### The density, basal-plane Drude plasma energy and lattice parameter a of crystals of space group P4/nmm that contain platinum from calculation

Each of the 6 crystals of space group P4/nmm that contain platinum in the table has been treated with PBEsol in VASP, and the density, basal-plane Drude plasma energy and lattice parameter a given there are the results of these calculations.

| crystal | density (g/cm³) | basal-plane Drude plasma energy (eV) | a (Å) |
|---|---|---|---|
| NiPtGe | 13.5 | 3.64 | 3.619 |
| PtRu | 17.4 | 8.21 | 2.699 |
| PdPt | 17.0 | 7.53 | 2.759 |
| PtRh | 17.3 | 7.91 | 2.715 |
| TaPt | 19.0 | 5.58 | 3.334 |
| AgPt | 16.0 | 6.73 | 2.773 |

The highest basal-plane Drude plasma energy in the table, 8.21 eV, belongs to PtRu, whereas NiPtGe has the lowest, 3.64 eV. Sorted by basal-plane Drude plasma energy, the crystals fall in exactly the reverse order of that obtained by sorting them by lattice parameter a.